This section records the density, density of states near the Fermi level, band gap and volume per atom calculated for 8 crystals that contain fluorine. All values came from r2SCAN calculations carried out in the unnamed code.

| crystal | structure | density (g/cm³) | DOS within 0.2 eV of the Fermi level (states/eV per atom) | band gap (eV) | volume per atom (Å³) |
|---|---|---|---|---|---|
| Na2F | CdI2 type | 1.86 | 0.14 | 0.00 | 19.314 |
| SrMnPF | P4/nmm | 4.37 | 0.41 | 0.00 | 18.275 |
| Sr2Ti2As2OF2 | I4/mmm | 4.95 | 0.38 | 0.00 | 17.681 |
| Sr2Ti2P2OF2 | I4/mmm | 4.20 | 0.38 | 0.00 | 17.016 |
| In2FeF4 | I4/mmm | 5.13 | 0.56 | 0.00 | 16.715 |
| Rb2AgPdF6 | I4/mmm | 5.05 | 0.36 | 0.00 | 16.419 |
| Ta2F | Fmmm | 13.22 | 0.56 | 0.00 | 15.948 |
| Ag2F3 | R-3c | 5.96 | 1.09 | 0.00 | 15.194 |

Of the crystals in the table, Na2F had the largest volume per atom, at 19.314 Å³, and Ag2F3 the smallest, at 15.194 Å³. On the whole, where the volume per atom was larger, the density was lower. One exception was SrMnPF, whose volume per atom of 18.275 Å³ was larger than the 17.016 Å³ of Sr2Ti2P2OF2, while its density, 4.37 g/cm³, was higher than that of Sr2Ti2P2OF2, 4.20 g/cm³. Since density is the mean atomic mass divided by the volume per atom, the heavier atoms of SrMnPF (48.1 u, compared with 43.0 u for Sr2Ti2P2OF2) accounted for its greater density, although its atoms occupied more room.

These calculations did not show whether all of the crystals could actually be made, and some of them existed only on paper.